### Crystals of space group I-4 compared by elastic constant C12 and Young's modulus

Using PET-OMat-S+D3(BJ) in UPET, elastic constant C12 and Young's modulus were calculated for 11 crystals of space group I-4, and the table gives the results. Mean atomic masses are taken from the formula and are not results of the calculations. Caution: some of these crystals exist only on paper, and calculations like these cannot tell whether all of them can be made.

| crystal | C12 (GPa) | mean atomic mass (u) | Young's modulus (GPa) |
|---|---|---|---|
| YGa2InN4 | 119 | 49.9 | 135 |
| MgCdGe2P4 | 55 | 50.7 | 88 |
| Al5AsP4 | 54 | 33.4 | 115 |
| MgCdSn2P4 | 49 | 62.3 | 74 |
| MgCdPb2P4 | 46 | 84.4 | 55 |
| Ga5AsP4 | 45 | 54.7 | 120 |
| MgCdSn2As4 | 43 | 84.2 | 55 |
| Ga4InAs4P | 39 | 72.4 | 93 |
| Cd5Te4Se | 33 | 115.1 | 33 |
| Mg5Te4Se | 31 | 71.1 | 30 |
| YPS4 | 18 | 41.4 | 42 |

The elastic constant C12 is highest for YGa2InN4 (119 GPa) and lowest for YPS4 (18 GPa). As a rule, a higher elastic constant C12 goes with a higher Young's modulus in this table. Against the trend, the Young's modulus of MgCdGe2P4 (88 GPa) is lower than that of Ga5AsP4 (120 GPa), even though the elastic constant C12 of MgCdGe2P4 is higher, 55 GPa against 45 GPa. Comparing MgCdPb2P4 with Ga4InAs4P gives a further exception: the elastic constant C12 is higher for MgCdPb2P4 (46 GPa) than for Ga4InAs4P (39 GPa), but the Young's modulus is lower for MgCdPb2P4 (55 GPa) than for Ga4InAs4P (93 GPa). In the series MgCdGe2P4 55 GPa, MgCdSn2P4 49 GPa, MgCdPb2P4 46 GPa, one element is replaced by the next one down its group each time, and the elastic constant C12 decreases at each step.